A comparison of band gaps in crystals that contain scandium

The table gives calculated values of the band gaps for 10 crystals that contain scandium. The calculations were done in GPAW with LDA. For the relaxation of the crystal structures, PBEsol was used, a different method from the one behind these values. Unlike the other columns, the mean atomic mass was not calculated in the runs but simply worked out from the formula.

| crystal | structure | mean atomic mass (u) | band gap (eV) |
|---|---|---|---|
| ScGaO3 | Cm | 33 | 2.799 |
| Sc3Al2InN6 | Cm | 32 | 1.123 |
| ScTaNbAlO8 | P2 | 39 | 3.267 |
| YScGaN3 | Imm2 | 41 | 0.841 |
| LaSc2BiO6 | Pmm2 | 53 | 3.021 |
| ScInSe3 | I-4m2 | 79 | 0.000 |
| Sc2TaNbO8 | P2 | 41 | 3.696 |
| Sc5GaN6 | P4/mmm | 32 | 0.000 |
| ScV2BrN2 | P-6m2 | 42 | 0.000 |
| ScGaCu2O4 | C2/m | 38 | 1.355 |

The band gap and the mean atomic mass do not seem to be related in any clear way for these crystals. In general, LDA gives band gaps smaller than those that are measured.